**Lattice parameter a and density, calculated for crystals of the CsCl type**

We calculated lattice parameter a and density for 11 crystals of the CsCl type with MS2, running VASP. The values follow.

```
crystal   a (Å)  density (g/cm³)
TiCu     3.0475              6.5
CsCl     4.1453              3.9
LaZn     3.7045              6.7
TiAg     3.2557              7.5
CsI      4.6129              4.4
KI       4.2904              3.5
CsBr     4.3285              4.4
TiZn     3.1080              6.3
BeAu     2.9229             13.7
MnZn     2.9460              7.8
TaMo     3.2033             14.0
```

As a rule, though not in every case, the crystals with a larger lattice parameter a have a lower density. An exception is LaZn. Its lattice parameter a, 3.7045 Å, is larger than that of TiZn, 3.1080 Å, but its density, 6.7 g/cm³, is higher than the 6.3 g/cm³ of TiZn.